Films with (110) faces: density of states near the Fermi level and work function

Below are density of states near the Fermi level and work function for 14 films with (110) faces, as obtained from calculations with r2SCAN+SOC in the unnamed code. The crystal structures were relaxed with PBE beforehand.

```json
[
  {"crystal": "Na2CdPb(110)", "crystal structure": "F-43m", "film": "8.0 Å", "DOS within 0.2 eV of the Fermi level (states/eV per atom)": 0.3, "work function (eV)": 3.077},
  {"crystal": "Al2CuIr(110)", "crystal structure": "Cmme", "film": "8.7 Å", "DOS within 0.2 eV of the Fermi level (states/eV per atom)": 0.4, "work function (eV)": 4.784},
  {"crystal": "Ni2Cu2Ag2AuSn(110)", "crystal structure": "–", "film": "9 Å, Au at the surface", "DOS within 0.2 eV of the Fermi level (states/eV per atom)": 0.5, "work function (eV)": 4.634},
  {"crystal": "W(110)", "crystal structure": "bcc", "film": "13.5 Å", "DOS within 0.2 eV of the Fermi level (states/eV per atom)": 0.6, "work function (eV)": 4.906},
  {"crystal": "Ti3Ni2PtGe6(110)", "crystal structure": "–", "film": "10 Å, Pt at the surface", "DOS within 0.2 eV of the Fermi level (states/eV per atom)": 0.6, "work function (eV)": 4.602},
  {"crystal": "HfPdBi(110)", "crystal structure": "I4mm", "film": "14.3 Å", "DOS within 0.2 eV of the Fermi level (states/eV per atom)": 0.6, "work function (eV)": 3.924},
  {"crystal": "Al3Ru5Si2(110)", "crystal structure": "–", "film": "11 Å, Si at the surface", "DOS within 0.2 eV of the Fermi level (states/eV per atom)": 0.7, "work function (eV)": 4.764},
  {"crystal": "Al3Ru5Ge2(110)", "crystal structure": "–", "film": "11 Å, Ge at the surface", "DOS within 0.2 eV of the Fermi level (states/eV per atom)": 0.8, "work function (eV)": 4.667},
  {"crystal": "TiRe2Mo(110)", "crystal structure": "Heusler", "film": "8.8 Å", "DOS within 0.2 eV of the Fermi level (states/eV per atom)": 0.8, "work function (eV)": 4.802},
  {"crystal": "Ag5Te2Se3(110)", "crystal structure": "–", "film": "10 Å, Te at the surface", "DOS within 0.2 eV of the Fermi level (states/eV per atom)": 0.8, "work function (eV)": 5.548},
  {"crystal": "Mo(110)", "crystal structure": "bcc", "film": "8.9 Å", "DOS within 0.2 eV of the Fermi level (states/eV per atom)": 0.9, "work function (eV)": 4.652},
  {"crystal": "AgSe(110)", "crystal structure": "–", "film": "10 Å, Se at the surface", "DOS within 0.2 eV of the Fermi level (states/eV per atom)": 0.9, "work function (eV)": 6.028},
  {"crystal": "TiW2(110)", "crystal structure": "C2/m", "film": "7.8 Å", "DOS within 0.2 eV of the Fermi level (states/eV per atom)": 1.0, "work function (eV)": 3.905},
  {"crystal": "HfTi3(110)", "crystal structure": "P4/mmm", "film": "6.4 Å", "DOS within 0.2 eV of the Fermi level (states/eV per atom)": 2.1, "work function (eV)": 3.994}
]
```

Within this set, density of states near the Fermi level does not follow work function in any clear way. Of the crystals listed, 3 contain silver. Their mean work function is 5.403 eV, against 4.371 eV for the others.